Crystals that contain oxygen: band gaps

We calculated the band gaps for 12 crystals that contain oxygen with HSE06 in the unnamed plane-wave code, and the results are listed below. One column is different from the rest: the mean atomic mass follows from the formula and is not a calculated result.

| crystal | structure | band gap (eV) | mean atomic mass (u) |
|---|---|---|---|
| Sr2SO | P4/mmm | 3.4 | 55.8 |
| Ga2O3 | corundum | 4.6 | 37.5 |
| ZrO2 | Pca2_1 | 5.6 | 41.1 |
| KTaO3 | cubic perovskite | 3.6 | 53.6 |
| HgCr2O4 | spinel | 2.4 | 52.7 |
| BaSnO3 | cubic perovskite | 2.6 | 60.8 |
| SiO2 | P6_322 | 7.3 | 20.0 |
| BeO | wurtzite | 9.6 | 12.5 |
| TeO2 | Pbca | 3.6 | 53.2 |
| HfO2 | fluorite | 5.4 | 70.2 |
| PbTiO3 | cubic perovskite | 2.7 | 60.6 |
| SiO2 | P3_221 | 7.8 | 20.0 |

There is a tendency here: a larger band gap usually goes along with a lower mean atomic mass. HfO2 and HgCr2O4 go against this. With 5.4 eV, HfO2 has the larger band gap (for HgCr2O4 it is 2.4 eV), but the mean atomic mass of HfO2, 70.2 u, is higher than that of HgCr2O4, 52.7 u. Of all the crystals in the table, BeO has the largest band gap, 9.6 eV, and HgCr2O4 has the smallest, 2.4 eV.